### A table of volume per atom, elastic constant C11, maximum zone-centre phonon frequency without LO shift and minimum optical phonon frequency for crystals of space group R-3m

The table lists volume per atom, elastic constant C11, maximum zone-centre phonon frequency without LO shift and minimum optical phonon frequency for 7 crystals of space group R-3m. All values were obtained from CHGNet 0.3.0 calculations in the chgnet package.

| crystal | volume per atom (Å³) | C11 (GPa) | max. phonon at Γ, no LO shift (cm⁻¹) | min. optical phonon at Γ (cm⁻¹) |
|---|---|---|---|---|
| Li4Co3RuO8 | 8.613 | 189.6 | 568 | 122.18 |
| TiVO4 | 9.341 | 301.9 | 585 | −173.36 |
| HfVO4 | 10.059 | 300.0 | 603 | −202.78 |
| HfGeO4 | 10.201 | 371.4 | 639 | 20.22 |
| Mn3Co2O5 | 10.719 | 165.0 | 358 | 58.81 |
| Ni3Cu2SbO8 | 10.871 | 131.4 | 502 | 74.28 |
| CdNiO2 | 11.491 | 150.2 | 398 | 87.00 |

The highest elastic constant C11 in the table belongs to HfGeO4 (371.4 GPa), the lowest to Ni3Cu2SbO8 (131.4 GPa). A higher elastic constant C11 mostly goes with a higher maximum zone-centre phonon frequency without LO shift, though not in every case. This does not hold for Mn3Co2O5 and Ni3Cu2SbO8: Mn3Co2O5 has the higher elastic constant C11 (165.0 GPa against 131.4 GPa), but its maximum zone-centre phonon frequency without LO shift is lower (358 cm⁻¹ against 502 cm⁻¹). Where the table lists a negative phonon frequency, the frequency is imaginary. This result implies that the crystal is not stable in the structure considered.